The band gaps of crystals that contain nitrogen

For 13 crystals that contain nitrogen we have calculated the band gaps with PBEsol, using SIESTA 5.4.2, and the results are collected in the following table. The crystal structures had been relaxed beforehand with another method, PBE. Unlike the other columns, the mean atomic mass is not calculated but follows from the formula alone.

| crystal | structure | mean atomic mass (u) | band gap (eV) |
|---|---|---|---|
| Si3N4 | P6_3/m | 20 | 4.0 |
| ScAlBN3 | P3m1 | 21 | 2.2 |
| TiSi2N4 | I-42d | 23 | 2.0 |
| Sc3AlN4 | Pm-3m | 27 | 0.3 |
| Sc3AlInN5 | R3m | 35 | 0.8 |
| GaN | wurtzite | 42 | 1.7 |
| Al2Ga2SbN3 | P3m1 | 45 | 0.0 |
| Ga5InN6 | P3m1 | 46 | 0.7 |
| TiNb3N4 | Imm2 | 48 | 0.0 |
| ZrMoN2 | P-6m2 | 54 | 0.0 |
| HfNb2CN2 | P-3m1 | 67 | 0.0 |
| TaNbN2 | P-3m1 | 75 | 0.0 |
| ZrHf2CN2 | I4/mmm | 81 | 0.0 |

Among the 3 crystals that contain niobium, the mean band gap is 0.0 eV. The remaining crystals have a mean of 1.2 eV. As a broad tendency, the crystals with the larger band gap are those with the lower mean atomic mass, but the tendency admits exceptions. The tendency does not hold for GaN and Sc3AlN4. Here the crystal with the larger band gap, GaN (1.7 eV against 0.3 eV), has the higher mean atomic mass: 42 u against 27 u.